Films with (001) faces compared by band gap and ionisation energy

Below are band gap and ionisation energy of 6 films with (001) faces, calculated with r2SCAN using VASP. Relaxation was done separately, with PBE.

```
crystal      crystal structure    film  band gap (eV)  ionisation energy (eV)
Li2CO3(001)               C2/c   5.8 Å          5.717                     6.3
MgS(001)             rock salt  10.4 Å          3.539                     5.9
AgCl(001)            rock salt  11.2 Å          1.626                     5.8
Ta3N5(001)                Cmcm  10.3 Å          1.539                     5.0
SnSe(001)            rock salt   6.0 Å          0.984                     4.3
TiWO4(001)              P2_1/c   5.0 Å          0.568                     5.0
```

The ionisation energy and the band gap tend to move together: higher ionisation energy, larger band gap. Compare TiWO4(001) and SnSe(001): the ionisation energy of TiWO4(001) is higher (5.0 eV against 4.3 eV), while its band gap is smaller (0.568 eV against 0.984 eV).